Results for crystals of space group F-43m, Young's modulus, mean nearest-neighbour distance, elastic constant C12 and elastic constant C11

Below you'll find Young's modulus, mean nearest-neighbour distance, elastic constant C12 and elastic constant C11 of 8 crystals of space group F-43m, as calculated with PET-OMat-S in UPET.

```
crystal	Young's modulus (GPa)	mean nearest-neighbour distance (Å)	C12 (GPa)	C11 (GPa)
BeFeNiSi	273.9	2.336	179	309.01
HfCo4Mo	212.3	2.515	131	277.44
ScPd5	136.6	2.756	113	196.31
ZnRhIrGe	127.0	2.635	171	233.49
AlCoAgIr	78.5	2.645	162	170.38
AlFeNiAg	68.7	2.615	129	140.08
LiLu4GaS8	65.8	2.474	41	84.59
Na2InTl	17.1	3.283	15	19.07
```

BeFeNiSi has the highest elastic constant C11 here (309.01 GPa), and Na2InTl the lowest (19.07 GPa). In general, a higher elastic constant C11 comes with a higher Young's modulus in this table. Against the tendency, ZnRhIrGe and ScPd5 stand the other way round in Young's modulus: ZnRhIrGe has the higher elastic constant C11 (233.49 GPa vs. 196.31 GPa), but a Young's modulus of 127.0 GPa, which is lower than 136.6 GPa.